**Computed minimum direct gaps for crystals that contain silicon**

Here we summarize PBEsol calculations in ABINIT of the minimum direct gaps for 11 crystals that contain silicon. We took the structures as relaxed with PBE and did not relax them again. The column with the mean atomic mass needs no calculation, since it follows from the formula.

```
crystal    structure  minimum direct gap (eV)  mean atomic mass (u)
K2BaSi4         Ima2                     1.27                  46.8
ZrSiO4          Cmmm                     1.33                  30.6
Si4GePbN8         Pm                     1.55                  36.0
SnSiO4          Cmmm                     1.72                  35.1
Li4SiGeS6         Cm                     2.38                  26.7
MgSiN2         I-42d                     3.57                  20.1
Li4SiCO6          C2                     3.58                  13.7
HfSiO4        I4_1/a                     4.93                  45.1
SiO2        P4_12_12                     5.51                  20.0
SiO2          C222_1                     5.52                  20.0
SiO2           I-42d                     5.73                  20.0
```

The minimum direct gap spans from 1.27 eV for K2BaSi4 to 5.73 eV for SiO2 (I-42d). In general, crystals with a higher mean atomic mass have a smaller minimum direct gap, although the relation is only approximate. One exception is HfSiO4, with a mean atomic mass of 45.1 u and a minimum direct gap of 4.93 eV, compared with ZrSiO4, with a mean atomic mass of 30.6 u and a minimum direct gap of 1.33 eV. Its mean atomic mass is higher, but its minimum direct gap is larger. Averaged over the 7 crystals that contain oxygen, the minimum direct gap is 4.05 eV. For the rest of the table it is 2.19 eV. With almost equal mean atomic mass (20.1 u for MgSiN2, 20.0 u for SiO2 (I-42d)), these two still differ clearly in minimum direct gap: 3.57 eV against 5.73 eV.